**Calculated lattice parameter c, density and formation energy of crystals of space group P-6m2 that contain selenium**

The lattice parameter c, density and formation energy of 7 crystals of space group P-6m2 that contain selenium are given in the table below. None of these values is measured: each was calculated with vdW-DF-cx in SIESTA.

| crystal | c (Å) | density (g/cm³) | formation energy (eV/atom) |
|---|---|---|---|
| PtMoSe4 | 12.63 | 8.2 | −0.276 |
| MoSnSe4 | 12.71 | 6.5 | −0.314 |
| WSnSe4 | 12.76 | 7.5 | −0.229 |
| ReMoSe4 | 12.77 | 8.3 | −0.384 |
| ZrMoSe4 | 12.80 | 6.2 | −0.926 |
| TaMoSe4 | 12.81 | 7.8 | −0.758 |
| GaInSe2 | 16.36 | 5.2 | −0.530 |

In most cases a larger lattice parameter c goes with a lower formation energy. One exception concerns GaInSe2 and ZrMoSe4. The lattice parameter c is larger for GaInSe2 (16.36 Å) than for ZrMoSe4 (12.80 Å), while the formation energy of GaInSe2, at −0.530 eV/atom, is higher than that of ZrMoSe4, at −0.926 eV/atom. GaInSe2 comes out with the largest lattice parameter c in the table, 16.36 Å, whilst PtMoSe4 has the smallest lattice parameter c, 12.63 Å. MoSnSe4 (lattice parameter c 12.71 Å) and TaMoSe4 (lattice parameter c 12.81 Å) are nearly identical in lattice parameter c but not in formation energy, which is −0.314 eV/atom and −0.758 eV/atom respectively.